For 10 crystals that contain aluminium, the density, formation energy and Fermi velocity given here were calculated with r2SCAN-L, using VASP 6.6.1.

```
crystal             density (g/cm³)  formation energy (eV/atom)  mean Fermi velocity (×10⁵ m/s)
AlSb (NiAs type)                5.3                      0.0191                             7.9
Al2Cu (I4/mmm)                  4.6                     -0.0843                            11.2
AlP (WC type)                   2.9                     -0.1246                            11.1
AlCu3 (I4/mmm)                  7.4                     -0.1781                             9.8
AlAu2 (I4/mmm)                 13.9                     -0.2319                            11.7
VAl (Cmmm)                      4.6                     -0.2804                             3.8
Ti2AlW (P4/mmm)                 7.9                     -0.2946                             3.9
AlP (rock salt)                 3.0                     -0.3670                             6.1
TiAl3 (Cu3Au type)              3.5                     -0.4078                             5.2
AlNi2 (I4/mmm)                  7.0                     -0.4398                             3.7
```

- Taken as a whole, the data suggest that a higher Fermi velocity is usually accompanied by a higher formation energy.
- The tendency does not hold for AlAu2 and AlSb. With a Fermi velocity of 11.7 ×10⁵ m/s, AlAu2 exceeds AlSb (7.9 ×10⁵ m/s) in this respect, but its formation energy of -0.2319 eV/atom is lower than that of AlSb, which is 0.0191 eV/atom.
- The formation energy ranges from -0.4398 eV/atom for AlNi2 to 0.0191 eV/atom for AlSb.